We calculated the Fermi velocity, formation energy, density of states near the Fermi level and mean nearest-neighbour distance of 15 crystals of three elements using PBEsol as implemented in VASP. The table below collects the values.

| crystal | mean Fermi velocity (×10⁵ m/s) | formation energy (eV/atom) | DOS within 0.2 eV of the Fermi level (states/eV per atom) | mean nearest-neighbour distance (Å) |
|---|---|---|---|---|
| AlNiCu (half-Heusler) | 7.201 | 0.0401 | 0.53 | 2.380 |
| Mn2CoIr (C2/m) | 2.760 | -0.0267 | 1.48 | 2.432 |
| Cu2PtRh (C2/m) | 3.793 | -0.0464 | 0.97 | 2.609 |
| NbVMo2 (P2/m) | 5.319 | -0.0721 | 0.72 | 2.669 |
| Mn2TeS (P3m1) | 1.596 | -0.0732 | 0.70 | 2.451 |
| FeNiTe2 (P-3m1) | 3.024 | -0.1024 | 0.95 | 2.578 |
| CrMoC2 (Pmm2) | 4.030 | -0.1080 | 0.28 | 2.080 |
| HfRu2W (Pmmm) | 3.849 | -0.1688 | 0.99 | 2.715 |
| AlCu2Pt (P2/m) | 6.616 | -0.4228 | 0.33 | 2.580 |
| TiAl2Ru (Heusler) | 2.544 | -0.4455 | 0.98 | 2.648 |
| ZrNiSi2 (P4/mmm) | 4.722 | -0.5660 | 0.47 | 2.695 |
| Ga2SbF (R-3m) | 8.554 | -0.6262 | 0.20 | 2.745 |
| MgPtSb (half-Heusler) | 8.063 | -0.7053 | 0.41 | 2.716 |
| TaNbN2 (P4/mmm) | 8.760 | -1.1482 | 0.40 | 2.188 |
| ZrAlN2 (P-3m1) | 7.092 | -1.3310 | 0.24 | 2.136 |

No crystal in the table exceeded the Fermi velocity of TaNbN2, which came to 8.760 ×10⁵ m/s, and none fell below the 1.596 ×10⁵ m/s of Mn2TeS. Where the Fermi velocity was higher, the density of states near the Fermi level was usually lower. Not every pair followed this tendency. AlNiCu had the higher Fermi velocity (7.201 ×10⁵ m/s against 4.030 ×10⁵ m/s for CrMoC2), yet its density of states near the Fermi level was higher: 0.53 states/eV per atom against 0.28 states/eV per atom.